Films with (010) faces compared by mean nearest-neighbour distance, work function and surface energy

The values in the following table, the mean nearest-neighbour distance, work function and surface energy of 6 films with (010) faces, were obtained from r2SCAN calculations in the unnamed code.

| crystal | crystal structure | film | mean nearest-neighbour distance (Å) | work function (eV) | surface energy (J/m²) |
|---|---|---|---|---|---|
| NiCuAgSn(010) | P2_1/m | 6.5 Å | 2.60 | 4.58 | 1.042 |
| WMoSi2Ge2(010) | Amm2 | 4.6 Å | 2.53 | 4.44 | 1.964 |
| TiAl4Co(010) | Amm2 | 7.8 Å | 2.50 | 4.33 | 1.687 |
| NiPdGe2(010) | P2_1/m | 7.0 Å | 2.35 | 4.57 | 1.385 |
| Hf2NbVN4(010) | Cm | 4.7 Å | 2.06 | 3.55 | 2.775 |
| UReB4(010) | Cmmm | 13.9 Å | 1.99 | 3.09 | 2.788 |

At 2.788 J/m², the surface energy of UReB4(010) is the highest in the table. At the other end stands NiCuAgSn(010), whose surface energy of 1.042 J/m² is the lowest. On the whole, the surface energy is lower where the work function is larger, although the rule is not strict. One exception is WMoSi2Ge2(010), which has a larger work function than TiAl4Co(010) (4.44 eV against 4.33 eV) but a higher surface energy (1.964 J/m² against 1.687 J/m²).